# The shear modulus, formation energy and transverse speed of sound of crystals of four elements

Calculations with MACE-MPA-0 in MACE have given us the shear modulus, formation energy and transverse speed of sound of 12 crystals of four elements, which are set out in the table below. Unlike the other columns, the mean atomic mass was not calculated but taken from the formula of each crystal.

| crystal | structure | shear modulus (GPa) | formation energy (eV/atom) | transverse speed of sound (km/s) | mean atomic mass (u) |
|---|---|---|---|---|---|
| Sn2Pb3Se4S | R3m | 21 | −0.5100 | 1.7 | 121 |
| NbCoIrRu | Pmmm | 126 | −0.2923 | 3.1 | 111 |
| GaIn3Sb3P | Pm | 19 | −0.1271 | 1.9 | 101 |
| CoPtSiGe | Pmc2_1 | 76 | −0.4861 | 2.7 | 89 |
| NbCoCuAg | Pmmm | 38 | 0.2465 | 2.0 | 81 |
| PdWMoSi3 | Amm2 | 76 | −0.1894 | 2.9 | 78 |
| SrNbRu2Si2 | P4mm | 35 | −0.3611 | 2.4 | 73 |
| Sr2HfPbO6 | P4/m | 75 | −2.6846 | 3.2 | 66 |
| CoNi2PtB2 | Fmm2 | 63 | −0.1995 | 2.4 | 66 |
| MgZnBi4O12 | Pm | 46 | −1.1589 | 2.5 | 62 |
| K2TaAsO6 | Fm-3m | 123 | −2.1022 | 4.5 | 43 |
| Li8TiSnO8 | Amm2 | 42 | −2.2431 | 3.7 | 19 |

Of all the entries, NbCoIrRu shows the highest shear modulus, namely 126 GPa, and GaIn3Sb3P the lowest, namely 19 GPa. In most cases, the crystals whose transverse speed of sound is higher are also those whose shear modulus is higher. Against this trend, Li8TiSnO8 combines a higher transverse speed of sound than CoPtSiGe (3.7 km/s versus 2.7 km/s) with a shear modulus that is lower (42 GPa versus 76 GPa).